# Calculated net spin moment per atom and density of states near the Fermi level for films that contain iron

This data set contains 10 films that contain iron. For each, VASP with r2SCAN provides the calculated net spin moment per atom and density of states near the Fermi level. We take the crystal structures from relaxations carried out with PBE.

```
crystal          crystal structure                    film  net moment per atom (μB)  DOS within 0.2 eV of the Fermi level (states/eV per atom)
Fe3Pt(111)                       –  9 Å, Fe at the surface                      2.36                                                        1.2
FeCoNi2(110)                  Pmm2                   8.1 Å                      1.54                                                        0.9
FeRu2Si(110)               Heusler                   4.2 Å                      1.17                                                        0.9
AlFe(110)                CsCl type                   6.1 Å                      1.22                                                        0.8
Fe2Ni2Pd(100)                    –  7 Å, Pd at the surface                      1.57                                                        0.8
FeNi2(100)                  I4/mmm                   6.3 Å                      1.53                                                        0.8
Fe2As(100)                  P4/nmm                   9.2 Å                      1.81                                                        0.7
NaFeAs(100)                      –  8 Å, As at the surface                      0.84                                                        0.5
Na2Fe2SnAs(100)                  –  8 Å, Sn at the surface                      0.88                                                        0.5
SrFe2As2(101)               I4/mmm                   7.5 Å                      1.00                                                        0.5
```

In most cases, a crystal whose density of states near the Fermi level is higher also has a larger net spin moment per atom. Compare FeRu2Si(110) with Fe2As(100): FeRu2Si(110) has a higher density of states near the Fermi level (0.9 states/eV per atom against 0.7 states/eV per atom), and still its net spin moment per atom is smaller (1.17 μB against 1.81 μB). Averaged over the 4 crystals that contain arsenic, the net spin moment per atom comes to 1.13 μB. The other crystals give a mean of 1.56 μB.